For 11 crystals that contain ruthenium, the net spin moments per atom below were calculated with PBEsol in Quantum ESPRESSO. The formula alone fixes the mean atomic mass, so it is not a result of the calculations.

```
crystal     structure  net moment per atom (μB)  mean atomic mass (u)
Sr2NbRuO6      P4/mcc                      0.06                 46.52
Co3RuSi4           R3                      0.10                 48.78
IrRu2MoO8          Pm                      0.00                 51.53
Hf2TiRuO8          P2                      0.17                 52.83
FeRuSiP            Pm                      0.10                 53.99
CoRuSi2          P2_1                      0.18                 54.04
SrZrRuPbO6        I-4                      0.20                 58.31
Ba4TiRuO8        Cmmm                      0.14                 59.02
CaRuPbBiO6      F-43m                      0.30                 65.33
CoNiRu2          R-3m                      0.25                 79.94
Co2Ag3Ru         P2/m                      0.68                 90.42
```

The largest net spin moment per atom belongs to Co2Ag3Ru, at 0.68 μB, and the smallest net spin moment per atom to IrRu2MoO8, at 0.00 μB. Crystals with a larger net spin moment per atom mostly have a higher mean atomic mass. The tendency does not hold for CoRuSi2 against Ba4TiRuO8. With a net spin moment per atom of 0.18 μB against 0.14 μB, CoRuSi2 still has a mean atomic mass of 54.04 u, which is lower than the 59.02 u of Ba4TiRuO8. The 4 crystals that contain cobalt have a mean net spin moment per atom of 0.30 μB, the others one of 0.14 μB.